The table lists the elastic constant C12 and minimum optical phonon frequency of 9 crystals of space group I4/mmm, all calculated with PET-MAD-S 1.6 in UPET.

```
crystal     C12 (GPa)  min. optical phonon at Γ (cm⁻¹)
Li3ScCl4F2       6.34                             −138
Na4LiBr5        17.30                              −85
SnPb4Te5        45.10                              −45
InAu3Sb2        85.58                               15
Bi2TeO2         60.65                               33
Cs2AuF4         34.38                               51
ZrHf4N5        205.14                               74
Pd3Mo          170.40                              130
GaCu2          123.03                              167
```

The elastic constant C12 and the minimum optical phonon frequency mostly go up together in this table. Compare InAu3Sb2 and Cs2AuF4. The elastic constant C12 of InAu3Sb2 is higher, 85.58 GPa against 34.38 GPa, but its minimum optical phonon frequency is lower: 15 cm⁻¹ against 51 cm⁻¹. Another exception appears when we compare ZrHf4N5 with GaCu2. Although ZrHf4N5 shows the higher elastic constant C12 (205.14 GPa against 123.03 GPa for GaCu2), its minimum optical phonon frequency is lower, with 74 cm⁻¹ against 167 cm⁻¹. The minimum optical phonon frequency ranges from −138 cm⁻¹ for Li3ScCl4F2 to 167 cm⁻¹ for GaCu2.

In this table, a negative frequency marks an imaginary mode. An imaginary mode tells us that the structure is not stable in this form.